Calculated mean nearest-neighbour distance and in-plane Young's modulus of single layers that contain sulfur

Calculations with LDA in VASP 6.6.1 supply the mean nearest-neighbour distance and in-plane Young's modulus of the 8 single layers that contain sulfur gathered in the following table.

\begin{tabular}{lrr}
\hline
crystal & mean nearest-neighbour distance (Å) & in-plane Young's modulus (N/m) \\
\hline
Al2SeS & 2.366 & 78.26 \\
Ga2SeS & 2.372 & 81.25 \\
MoSeS & 2.425 & 127.97 \\
ReSeS & 2.427 & 140.97 \\
Sc2GeS4 & 2.468 & 129.29 \\
NbSeS & 2.497 & 91.62 \\
In2SeS & 2.558 & 56.47 \\
GeBi2S4 & 2.672 & 82.47 \\
\hline
\end{tabular}

With 140.97 N/m, ReSeS has the highest in-plane Young's modulus in the table, and In2SeS has the lowest, at 56.47 N/m. No clear connection between the in-plane Young's modulus and the mean nearest-neighbour distance appears in these data.